# Computed values of minimum direct gap, density and mean nearest-neighbour distance for crystals that contain gallium

For this report I calculated the minimum direct gap, density and mean nearest-neighbour distance of 13 crystals that contain gallium with PBE, using GPAW, and the results are collected in the table.

```
crystal,minimum direct gap (eV),density (g/cm³),mean nearest-neighbour distance (Å)
GaAgTe2 (I-42d),0.2,5.709,2.71
LiGaO2 (P4/mmm),0.5,5.129,1.96
Ga3BAs4 (P-43m),0.6,5.099,2.29
VGaC2 (R3m),1.4,4.830,1.92
Sc2AlGaN4 (P4/mmm),0.8,4.807,2.15
AlGaSbAs (P3m1),0.2,4.564,2.55
Cs2RbGaF6 (Fm-3m),5.8,4.348,2.30
AlGa2As2P (P3m1),0.8,4.196,2.45
Al2GaN3 (P3m1),2.7,4.092,1.92
Al2Ga2As3P (P-4m2),1.0,4.042,2.46
AlGaS3 (R3c),1.5,3.523,2.41
Al2Ga2AsP3 (Fmm2),1.6,3.449,2.40
GaAlP2 (Pmn2_1),1.7,3.120,2.39
```

In general I found that a higher density goes together with a smaller minimum direct gap, but not in every case. An example that breaks the pattern is Cs2RbGaF6 compared with AlGaS3. Its density (4.348 g/cm³) is higher than that of AlGaS3 (3.523 g/cm³), and still its minimum direct gap (5.8 eV) is larger than the 1.5 eV of AlGaS3.